## Band gaps of crystals that contain carbon

The table holds calculated band gaps of 7 crystals that contain carbon. Method: r2SCANh. Program: VASP. The crystal structures were relaxed beforehand with HSE06+D3, a different method. No calculation is needed for the mean atomic mass. The formula gives it.

| crystal | structure | band gap (eV) | mean atomic mass (u) |
|---|---|---|---|
| H5C9SClO | P-1 | 2.01 | 11.57 |
| H4C8N | P-1 | 2.15 | 8.78 |
| TeH6C8 | P2_1 | 2.77 | 15.32 |
| H6SeC8 | P2_1 | 3.21 | 12.07 |
| H6C8S | P2_1 | 3.50 | 8.95 |
| H6C8O | P2_1 | 3.60 | 7.88 |
| CO2 | rutile | 8.09 | 14.67 |

CO2 has the largest band gap in the table, 8.09 eV. The smallest band gap belongs to H5C9SClO, with 2.01 eV. Here the band gap says little about the mean atomic mass. No clear trend is seen.